The values of formation energy and maximum zone-centre phonon frequency without LO shift in the table come from PET-OMat-S+D3(BJ) calculations in UPET on 11 crystals of space group C2.

| crystal | formation energy (eV/atom) | max. phonon at Γ, no LO shift (cm⁻¹) |
|---|---|---|
| Li4SiCS6 | -0.816 | 973 |
| Si3Sn3N8 | -0.477 | 927 |
| Na4SiCS6 | -0.811 | 897 |
| Cu4SiCS6 | -0.152 | 883 |
| TaNbP2 | -1.035 | 422 |
| In5As3P2 | -0.171 | 316 |
| Hg6TeS5 | -0.166 | 269 |
| ZnGa4CdSe8 | -0.602 | 263 |
| TaNbSb2 | -0.083 | 262 |
| Hg5Te3Se2 | -0.111 | 164 |
| Te5Se | -0.009 | 155 |

Of all entries, Li4SiCS6 has the highest maximum zone-centre phonon frequency without LO shift, at 973 cm⁻¹, and Te5Se has the lowest, at 155 cm⁻¹. Crystals with a higher maximum zone-centre phonon frequency without LO shift mostly have a lower formation energy. One exception involves Cu4SiCS6 and ZnGa4CdSe8. The maximum zone-centre phonon frequency without LO shift of Cu4SiCS6 is higher (883 cm⁻¹ against 263 cm⁻¹), but its formation energy is higher (-0.152 eV/atom against -0.602 eV/atom). A similar exception appears for Si3Sn3N8 and TaNbP2: the maximum zone-centre phonon frequency without LO shift of Si3Sn3N8 is higher than that of TaNbP2 (927 cm⁻¹ against 422 cm⁻¹), but the formation energy of Si3Sn3N8 is higher (-0.477 eV/atom against -1.035 eV/atom). Na4SiCS6 and Cu4SiCS6 have nearly the same maximum zone-centre phonon frequency without LO shift (897 cm⁻¹ and 883 cm⁻¹) but clearly different values of the formation energy (-0.811 eV/atom and -0.152 eV/atom).